Crystals with the wurtzite structure and their calculated lattice parameter a and band gap

The table below lists the lattice parameter a and band gap of 7 crystals with the wurtzite structure, calculated with RPBE in VASP 6.6.1. Note that the mean atomic mass column comes from the chemical formula, not from the calculations.

```json
[
  {"crystal": "GaN", "a (Å)": 3.24, "band gap (eV)": 1.62, "mean atomic mass (u)": 42},
  {"crystal": "BeO", "a (Å)": 2.74, "band gap (eV)": 7.27, "mean atomic mass (u)": 13},
  {"crystal": "MgO", "a (Å)": 3.34, "band gap (eV)": 3.41, "mean atomic mass (u)": 20},
  {"crystal": "GaSb", "a (Å)": 4.43, "band gap (eV)": 0.00, "mean atomic mass (u)": 96},
  {"crystal": "InSb", "a (Å)": 4.74, "band gap (eV)": 0.00, "mean atomic mass (u)": 118},
  {"crystal": "SiC", "a (Å)": 3.11, "band gap (eV)": 2.37, "mean atomic mass (u)": 20},
  {"crystal": "NbN", "a (Å)": 3.20, "band gap (eV)": 0.00, "mean atomic mass (u)": 53}
]
```

Of the crystals listed, InSb has the largest lattice parameter a, at 4.74 Å, while BeO has the smallest, at 2.74 Å. On the whole, the lattice parameter a follows the mean atomic mass: where the mean atomic mass is higher, the lattice parameter a is usually larger too. One departure from the trend: NbN has a higher mean atomic mass than MgO (53 u versus 20 u), while its lattice parameter a is smaller (3.20 Å versus 3.34 Å).